The effective hole mass and mean nearest-neighbour distance of single layers

The following table contains the effective hole mass and mean nearest-neighbour distance of 7 single layers. None of the values are measured. They were obtained from calculations with PBEsol in CP2K.

| crystal | hole mass (mₑ) | mean nearest-neighbour distance (Å) |
|---|---|---|
| PtSnSe4 | 0.43 | 2.560 |
| W2Se3S | 0.43 | 2.466 |
| GaSe | 3.27 | 2.456 |
| Sn2SbPCl2 | 0.16 | 2.467 |
| Ge2SeS | 0.17 | 2.463 |
| InS | 0.53 | 2.531 |
| Pt2SnTe3SeS2 | 0.59 | 2.533 |

Knowing the effective hole mass of a crystal in this table does not allow a reliable guess at its mean nearest-neighbour distance. Of all the entries, GaSe shows the smallest mean nearest-neighbour distance and PtSnSe4 the largest, with values of 2.456 Å and 2.560 Å respectively.